### Table of Debye temperature, elastic constant C11 and lattice parameter a for crystals with the fcc structure

Calculated Debye temperature, elastic constant C11 and lattice parameter a of 16 crystals with the fcc structure (PET-OMat-S, UPET 0.3.1).

```
crystal  elastic Debye temperature (K)  C11 (GPa)  a (Å)
La                              132.24      30.43   5.27
Ag                              189.93     102.46   4.15
Y                               198.04      46.56   5.06
Hf                              203.42     116.01   4.47
Ca                              219.91      22.22   5.52
Zr                              239.39     105.74   4.53
Pd                              240.24     178.43   3.94
Sc                              297.71      63.30   4.62
Mg                              307.00      35.02   4.50
Cu                              343.74     177.87   3.61
Ti                              352.66     116.00   4.10
Al                              413.05     104.85   4.04
Ir                              422.32     558.26   3.87
Rh                              467.87     389.09   3.83
Co                              491.02     240.74   3.52
Ru                              508.63     427.51   3.81
```

The elastic constant C11 ranges from 22.22 GPa for Ca to 558.26 GPa for Ir. In most cases a crystal with a larger lattice parameter a has a lower elastic constant C11. Compared with Al, Hf has the larger lattice parameter a (4.47 Å against 4.04 Å), yet its elastic constant C11 of 116.01 GPa is higher than the 104.85 GPa of Al. Pd and Ir have nearly the same lattice parameter a (3.94 Å and 3.87 Å) but a clearly different elastic constant C11 (178.43 GPa and 558.26 GPa).